Calculated surface energy and density of states near the Fermi level of films with (10-10) faces

The following table contains calculated surface energy and density of states near the Fermi level for 16 films with (10-10) faces. All calculations used PBEsol and were run in VASP 6.6.1.

```
crystal             crystal structure    film  surface energy (J/m²)  DOS within 0.2 eV of the Fermi level (states/eV per atom)
ZrReSi(10-10)                   P-62m  12.0 Å                  3.006                                                        0.5
NbCu(10-10)                 NiAs type  10.3 Å                  1.258                                                        0.8
TiNb3Al2Ru6(10-10)              P-3m1   7.5 Å                  2.949                                                        0.7
MoN(10-10)                  NiAs type   7.5 Å                  1.696                                                        0.9
NaLi6Sc(10-10)                   R-3m   7.2 Å                  0.473                                                        0.9
ZrRuAs(10-10)                   P-62m  11.4 Å                  2.296                                                        0.7
Al6Co2NiRu3(10-10)              P-3m1   3.6 Å                  2.790                                                        0.9
Cu3AuSn4(10-10)                 P-3m1   3.6 Å                  0.742                                                        0.4
Ta2NbN3(10-10)                  P-62m  13.5 Å                  3.539                                                        0.4
Cd3Se2S(10-10)                  P-3m1  10.2 Å                  0.639                                                        0.1
Ag2F(10-10)                 CdI2 type  12.7 Å                  0.704                                                        0.1
MnCoS2(10-10)                   P-3m1   5.7 Å                  0.553                                                        0.7
La(10-10)                         hcp   6.3 Å                  0.841                                                        2.0
VMoC2(10-10)                     R-3m   5.2 Å                  2.999                                                        0.6
Al3NiCu2(10-10)                 P-3m1   3.6 Å                  1.706                                                        0.5
In(10-10)                    P6_3/mmc   8.6 Å                  0.413                                                        0.5
```

For the crystals considered here, knowing the density of states near the Fermi level gives little indication of the surface energy. Ta2NbN3(10-10) shows the highest surface energy of all entries, 3.539 J/m². At the other end of the range lies In(10-10), with 0.413 J/m².